Each row of the table is one of 11 films with (110) faces, and the columns give the mean nearest-neighbour distance and electron affinity. All values come from calculations with PBE+D4, run in CP2K 2026.2.

```
crystal,crystal structure,film,mean nearest-neighbour distance (Å),electron affinity (eV)
SrCaSbI(110),P4/mmm,13.2 Å,3.182,3.170
Cd3Se2S(110),–,"13 Å, S at the surface",2.578,4.666
CaSO4(110),F-43m,9.0 Å,1.605,2.633
In5P3N2(110),–,"10 Å, N at the surface",2.345,4.588
CdSe(110),zinc blende,8.7 Å,2.619,4.350
GaP(110),zinc blende,7.7 Å,2.344,4.043
KCl(110),CsCl type,16.3 Å,3.265,1.163
In5As2P3(110),–,"10 Å, As at the surface",2.555,3.818
In5Sb2P3(110),–,"10 Å, Sb at the surface",2.579,3.922
Cd3TeSe2(110),–,"13 Å, Te at the surface",2.656,4.313
InP(110),–,"10 Å, P at the surface",2.541,4.038
```

Of all crystals in the table, Cd3Se2S(110) has the largest electron affinity (4.666 eV) and KCl(110) the smallest (1.163 eV). The mean nearest-neighbour distance does not follow the electron affinity in any clear way here. Averaged over the 3 crystals that contain selenium, the electron affinity is 4.443 eV. For the remaining crystals the mean is 3.422 eV.